### Computed band gaps of crystals of space group Imma

We calculated the band gaps of 10 crystals of space group Imma. The method was r2SCAN, and the program was Quantum ESPRESSO 7.5. The results fill the table below. Before these calculations, the structures had been relaxed with PBEsol. The mean atomic mass is bookkeeping. It follows from the formula of each crystal.

```
crystal    band gap (eV)  mean atomic mass (u)
YAlO3               5.04                    33
Na2CrNiF7           2.87                    26
TiZnO3              2.45                    32
TiNbCoRu            0.00                    75
Zr2HfN4             0.94                    60
TiMnO3              1.28                    30
TiTaMo              0.00                   108
ZrWMo               0.00                   124
TiVMo               0.00                    65
CaTi2S4             0.00                    38
```

As a rule, the band gap goes down as the mean atomic mass goes up. It is a tendency, not a law. YAlO3 and TiMnO3 go against the trend. The mean atomic mass is 33 u for YAlO3 and 30 u for TiMnO3. But the band gap is 5.04 eV for YAlO3 and 1.28 eV for TiMnO3, so it is larger for YAlO3. Group the crystals by whether they contain oxygen. The 3 that do have a mean band gap of 2.92 eV. The others have 0.54 eV.